## Computed surface energy, work function and density of states near the Fermi level across films that contain yttrium

Collected here are the surface energy, work function and density of states near the Fermi level of 6 films that contain yttrium, as obtained from LDA calculations in Quantum ESPRESSO.

<table>
<tr><th>crystal</th><th>crystal structure</th><th>film</th><th>surface energy (J/m²)</th><th>work function (eV)</th><th>DOS within 0.2 eV of the Fermi level (states/eV per atom)</th></tr>
<tr><td>KYAl8(010)</td><td>C2/m</td><td>6.4 Å</td><td>1.0</td><td>4.04</td><td>0.377</td></tr>
<tr><td>LaY(11-20)</td><td>WC type</td><td>10.7 Å</td><td>1.0</td><td>3.06</td><td>1.601</td></tr>
<tr><td>YVAs4(100)</td><td>Pmn2_1</td><td>7.1 Å</td><td>1.0</td><td>4.41</td><td>0.563</td></tr>
<tr><td>YAg2(100)</td><td>I4/mmm</td><td>3.6 Å</td><td>1.5</td><td>3.65</td><td>0.879</td></tr>
<tr><td>YTiO3(001)</td><td>Pnma</td><td>10.4 Å</td><td>1.5</td><td>3.34</td><td>0.594</td></tr>
<tr><td>YB4(100)</td><td>P4/mbm</td><td>14.0 Å</td><td>2.9</td><td>3.99</td><td>0.213</td></tr>
</table>

Among these crystals, the largest work function belongs to YVAs4(100) (4.41 eV) and the smallest work function to LaY(11-20) (3.06 eV). A tendency can be seen for the work function to be smaller in crystals whose density of states near the Fermi level is higher. YVAs4(100) and YB4(100) run against this tendency: the density of states near the Fermi level of YVAs4(100) is higher (0.563 states/eV per atom against 0.213 states/eV per atom), yet its work function is larger (4.41 eV against 3.99 eV).